## Iron-doped crystals: change in volume per atom and gap between filled and empty levels

In this table, 15 iron-doped crystals appear with their change in volume per atom and gap between filled and empty levels. None of the numbers were measured. All were calculated with PBE in the unnamed plane-wave code.

```
crystal,crystal structure,defect,change in volume (%),gap between filled and empty levels (eV)
MnAl2O4,spinel,"Fe-doped, cell of 56 atoms",-0.24,0.0
VCoSi,half-Heusler,"Fe-doped, cell of 48 atoms",0.11,0.0
YScSi2O7,C2,"Fe-doped, cell of 33 atoms",1.26,0.7
Al3Ga2InN6,P1,"Fe-doped, cell of 36 atoms",0.62,1.1
Ba2TiSnO6,Pmm2,"Fe-doped, cell of 40 atoms",0.30,0.9
Al3BN4,Cmc2_1,"Fe-doped, cell of 48 atoms",0.34,0.8
GaAlN2,P3m1,"Fe-doped, cell of 32 atoms",0.13,0.7
CoSi,P2_13,"Fe-doped, cell of 32 atoms",0.12,0.0
BaSrTi2O6,P4mm,"Fe-doped, cell of 30 atoms",-1.11,0.0
Li2MgMn3O8,R-3m,"Fe-doped, cell of 28 atoms",-0.47,0.0
BaTiO3,P6_3/mmc,"Fe-doped, cell of 30 atoms",-0.61,0.0
ZrTiS4,Pmmn,"Fe-doped, cell of 24 atoms",-0.92,0.2
ScInN2,R-3m,"Fe-doped, cell of 32 atoms",-1.35,0.1
SrMn2O4,I4_1/a,"Fe-doped, cell of 28 atoms",-0.12,0.4
Cs2MnTe2,C2/c,"Fe-doped, cell of 30 atoms",-0.39,0.2
```

A larger change in volume per atom usually goes with a larger gap between filled and empty levels in this table, with some exceptions. For Fe-doped VCoSi and Fe-doped ZrTiS4 the tendency is reversed: change in volume per atom 0.11 % against −0.92 %, gap between filled and empty levels 0.0 eV against 0.2 eV, so Fe-doped VCoSi has the larger change in volume per atom but the smaller gap between filled and empty levels.

Fe-doped CoSi and Fe-doped Cs2MnTe2 form a further exception. The change in volume per atom of Fe-doped CoSi, 0.12 %, is larger than the −0.39 % of Fe-doped Cs2MnTe2, whereas the gap between filled and empty levels of Fe-doped CoSi, 0.0 eV, is smaller than the 0.2 eV of Fe-doped Cs2MnTe2. A mean change in volume per atom of 0.50 % is found for the 3 crystals that contain silicon, and one of −0.32 % for all others. Of all entries, Fe-doped YScSi2O7 has the largest change in volume per atom (1.26 %) and Fe-doped ScInN2 the smallest (−1.35 %).